Listed below are 14 crystals of space group P-3m1 together with their density, formation energy and volume per atom. All values were calculated with r2SCAN+rVV10 using the unnamed plane-wave code.

| crystal | density (g/cm³) | formation energy (eV/atom) | volume per atom (Å³) |
|---|---|---|---|
| Hf3SnPb2O9 | 9.604 | -2.717 | 13.977 |
| ZrSn2Pb3O9 | 8.838 | -2.016 | 13.706 |
| Au2Ge2Te5 | 8.614 | -0.018 | 25.213 |
| ZrTi2Pb3O9 | 8.186 | -2.644 | 12.882 |
| Lu2Ge2O5 | 7.625 | -2.253 | 13.918 |
| GeBi4Te7 | 7.449 | -0.225 | 33.471 |
| In2PN | 6.882 | 0.301 | 16.566 |
| In2CdGeO4 | 6.625 | -1.047 | 14.996 |
| In2CdSnO4 | 6.501 | -1.139 | 16.754 |
| In2CdSiO4 | 6.274 | -1.280 | 14.362 |
| Ba2SrTi3O9 | 5.816 | -3.504 | 12.370 |
| AlGaCu2O4 | 5.799 | -1.932 | 10.302 |
| Y2Ge2Te5 | 5.736 | -0.883 | 30.914 |
| MnGa2S4 | 3.719 | -0.974 | 20.578 |

For In2PN, a formation energy of 0.301 eV/atom is calculated, which is the highest in the table. The lowest formation energy is that of Ba2SrTi3O9, -3.504 eV/atom. Crystals with a larger volume per atom tend to have a higher formation energy as well. Hf3SnPb2O9 and AlGaCu2O4 go against this. Although the volume per atom of Hf3SnPb2O9 (13.977 Å³) is larger than that of AlGaCu2O4 (10.302 Å³), a lower formation energy is obtained for Hf3SnPb2O9: -2.717 eV/atom against -1.932 eV/atom. For Y2Ge2Te5 and In2PN, too, the tendency does not hold. The volume per atom of Y2Ge2Te5 is larger (30.914 Å³ against 16.566 Å³), but a formation energy of -0.883 eV/atom is calculated for Y2Ge2Te5, which is lower than the 0.301 eV/atom obtained for In2PN. No steady trend in formation energy is found down the group in the series In2CdSiO4 -1.280 eV/atom, In2CdGeO4 -1.047 eV/atom, In2CdSnO4 -1.139 eV/atom. Averaged over the 9 crystals that contain oxygen, the formation energy is -2.059 eV/atom. For the remaining crystals, the average is -0.360 eV/atom.